## Calculated minimum direct gaps of crystals of space group Cm

For this screening we calculated the minimum direct gaps of 13 crystals of space group Cm using GLLB-SC as implemented in GPAW 26.7.0, and the results are collected in the table. All calculations start from structures relaxed earlier with PBE+D3(BJ). The mean atomic mass in the table is not a calculated result but follows directly from each formula.

| crystal | mean atomic mass (u) | minimum direct gap (eV) |
|---|---|---|
| GaIn3Te2Se2 | 103 | 0.62 |
| Ga2TeSe | 87 | 1.30 |
| WMo2Se4S2 | 84 | 1.66 |
| HfSn2Se2S4 | 78 | 1.58 |
| Sc2Sb2Te3S3 | 81 | 1.44 |
| AlInSe2 | 75 | 2.09 |
| W3MoS8 | 75 | 2.00 |
| Mo3Se5S | 79 | 1.78 |
| Cd2SbPS6 | 57 | 2.71 |
| BiSb3Te3S3 | 105 | 0.65 |
| SnSeS | 77 | 1.68 |
| In2TeSe | 109 | 0.60 |
| WMoSeS3 | 76 | 1.90 |

On the whole, the mean atomic mass and the minimum direct gap run against each other: where the mean atomic mass is higher, the minimum direct gap tends to be smaller. Compare WMo2Se4S2 with HfSn2Se2S4: the mean atomic mass is higher for WMo2Se4S2 (84 u against 78 u), while the minimum direct gap is larger (1.66 eV against 1.58 eV). At the top of the range, the minimum direct gap of Cd2SbPS6 is largest, at 2.71 eV. At the bottom sits In2TeSe, with 0.60 eV.